Notes on formation energy, shear modulus and mean nearest-neighbour distance in crystals of three elements

Table of formation energy, shear modulus and mean nearest-neighbour distance, calculated with PET-OMAD-S in UPET 0.3.1, covering 15 crystals of three elements.

<table>
<tr><th>crystal</th><th>formation energy (eV/atom)</th><th>shear modulus (GPa)</th><th>mean nearest-neighbour distance (Å)</th></tr>
<tr><td>ScBN2 (Pna2_1)</td><td>−1.2954</td><td>70</td><td>1.689</td></tr>
<tr><td>Si3Ge3N8 (P3)</td><td>−0.7249</td><td>107</td><td>1.762</td></tr>
<tr><td>Hf2VB6 (R-3m)</td><td>−0.9149</td><td>212</td><td>1.979</td></tr>
<tr><td>Ga4B3P7 (Cm)</td><td>−0.2673</td><td>72</td><td>2.095</td></tr>
<tr><td>Ta2Nb3C5 (Amm2)</td><td>−0.2549</td><td>117</td><td>2.251</td></tr>
<tr><td>Si3Sn4C (Pm)</td><td>0.2421</td><td>29</td><td>2.288</td></tr>
<tr><td>GePb4C3 (P-4m2)</td><td>1.2554</td><td>30</td><td>2.355</td></tr>
<tr><td>Si4Ge5Sn (R3m)</td><td>0.0487</td><td>36</td><td>2.415</td></tr>
<tr><td>AlInS3 (R32)</td><td>−0.8128</td><td>36</td><td>2.449</td></tr>
<tr><td>VWSi2 (Pmm2)</td><td>−0.2497</td><td>60</td><td>2.501</td></tr>
<tr><td>Li4AgCl5 (R-3m)</td><td>−1.5737</td><td>18</td><td>2.559</td></tr>
<tr><td>Sc4SeS3 (Pm-3m)</td><td>−1.9298</td><td>54</td><td>2.606</td></tr>
<tr><td>Ba2Ge5Sn (Amm2)</td><td>−0.4110</td><td>20</td><td>2.850</td></tr>
<tr><td>Sc2SnTe4 (I-4m2)</td><td>−0.8495</td><td>27</td><td>2.881</td></tr>
<tr><td>YCu2Pb (Heusler)</td><td>−0.2228</td><td>27</td><td>2.882</td></tr>
</table>

The shear modulus broadly runs against the mean nearest-neighbour distance: a larger mean nearest-neighbour distance usually comes with a lower shear modulus. VWSi2 goes against this: its mean nearest-neighbour distance is larger than that of Si3Sn4C (2.501 Å against 2.288 Å), yet its shear modulus of 60 GPa is higher than the 29 GPa of Si3Sn4C. Ta2Nb3C5 and ScBN2 also go against the trend. Ta2Nb3C5 has the larger mean nearest-neighbour distance (2.251 Å against 1.689 Å), yet its shear modulus is higher (117 GPa against 70 GPa).